### Computed change in volume per atom and distance to the site's neighbours for point defects in crystals that contain zinc

Here we look at 17 point defects in crystals that contain zinc. For each one, the change in volume per atom and distance to the site's neighbours were computed with MACE-MPA-0, using MACE 0.3.16, and the results are collected in the table.

| crystal | crystal structure | defect | change in volume (%) | mean distance to neighbours (Å) |
|---|---|---|---|---|
| BaZn2O3 | Immm | 25% In | 6.6 | 2.212 |
| ZnBeO2 | I-42d | Au-doped, cell of 32 atoms | 6.1 | 2.218 |
| MgZn5O6 | C222 | Cl-doped, cell of 24 atoms | 4.3 | 2.377 |
| Li2ZnCdP2 | R3m | 25% Bi | 3.0 | 2.991 |
| MgZnO2 | Cm | 16.7% N | 1.8 | 2.020 |
| MgZn2CdS4 | R3m | 25% P | 1.5 | 2.456 |
| MgZn4O5 | Imm2 | 25% Fe | 1.4 | 2.037 |
| Zn6WTeN8 | Pm | 12.5% C | 0.9 | 2.039 |
| ZnCdTe2 | R3m | 14.3% Mn | 0.7 | 2.774 |
| Mg2ZnCdO4 | C2/m | 12.5% N | 0.6 | 2.182 |
| ZnCdSiO4 | I2_12_12_1 | Al-doped, cell of 28 atoms | 0.5 | 1.779 |
| Zn3CdSe2S2 | P3m1 | 8.33% Al | 0.3 | 2.335 |
| MgZn3O4 | Pm | 12.5% N | 0.1 | 1.962 |
| Ti2Zn3Ge3 | C2/m | Li-doped, cell of 24 atoms | -0.1 | 2.814 |
| Zn5Hg3Se8 | Pm | 12.5% As | -0.1 | 2.517 |
| Zn3Cd5Se4S4 | Cm | 10% Ga | -1.2 | 2.397 |
| ZnCdGe2P4 | I-4 | Au-doped, cell of 32 atoms | -1.6 | 2.452 |

If you look for a link between distance to the site's neighbours and change in volume per atom here, you will not find a clear one.